**Calculated values of volume per atom, maximum atomic spin moment and band gap for a set of crystals that contain calcium**

For this table we calculated the volume per atom, maximum atomic spin moment and band gap of 6 crystals that contain calcium, using WC as implemented in SIESTA 5.4.2. Unlike the other columns, the mean atomic mass is worked out from the formula alone.

\begin{tabular}{lrrrrr}
\hline
crystal & structure & mean atomic mass (u) & volume per atom (Å³) & max. spin moment of an atom (μB) & band gap (eV) \\
\hline
CaLa2MnO6 & R-3 & 47 & 12.81 & 2.692 & 1.89 \\
Ca2Mn3O8 & C2/m & 29 & 11.38 & 2.710 & 0.91 \\
CaMn2Bi2 & P-3m1 & 114 & 27.34 & 4.285 & 0.00 \\
CaCoO2 & P4/mmm & 33 & 11.28 & 1.761 & 0.00 \\
CaMn4O8 & R-3m & 30 & 11.63 & 2.354 & 0.00 \\
Ca2AgOsO6 & Fm-3m & 47 & 13.42 & 0.670 & 0.00 \\
\hline
\end{tabular}

On the whole, mean atomic mass and volume per atom rise together here: a higher mean atomic mass usually comes with a larger volume per atom. One exception is CaCoO2. Its mean atomic mass is higher than that of Ca2Mn3O8 (33 u against 29 u), yet its volume per atom is smaller (11.28 Å³ against 11.38 Å³).